Crystals of space group Pmm2 that contain germanium: bulk modulus, density and volume per atom

Below are 7 crystals of space group Pmm2 that contain germanium. Their bulk modulus, density and volume per atom come from calculations with PET-OMat-S in UPET. The mean atomic mass follows from the formula alone. It is not a result of the calculations.

\begin{tabular}{lrrrr}
\hline
crystal & mean atomic mass (u) & bulk modulus (GPa) & density (g/cm³) & volume per atom (Å³) \\
\hline
Ni2PtSi2Ge & 73.54 & 155 & 9.1 & 13.350 \\
Si3GeC2 & 30.15 & 136 & 3.7 & 13.392 \\
Ti2TaNbSi2Ge2 & 71.38 & 143 & 7.4 & 16.006 \\
ZrVSiGe & 60.72 & 118 & 6.1 & 16.482 \\
ZrTaSiGe & 93.22 & 137 & 8.8 & 17.598 \\
ZrNbSiGe & 71.21 & 131 & 6.7 & 17.735 \\
Ge5Pb3 & 123.09 & 39 & 6.6 & 30.759 \\
\hline
\end{tabular}

In most cases, a larger volume per atom goes with a lower bulk modulus. There may be exceptions. The trend does not hold for Ti2TaNbSi2Ge2 and Si3GeC2. Ti2TaNbSi2Ge2 has a volume per atom of 16.006 Å³ and Si3GeC2 one of 13.392 Å³. Still, the bulk modulus of Ti2TaNbSi2Ge2 is higher: 143 GPa against 136 GPa. The bulk modulus is highest for Ni2PtSi2Ge, at 155 GPa. It is lowest for Ge5Pb3, at 39 GPa.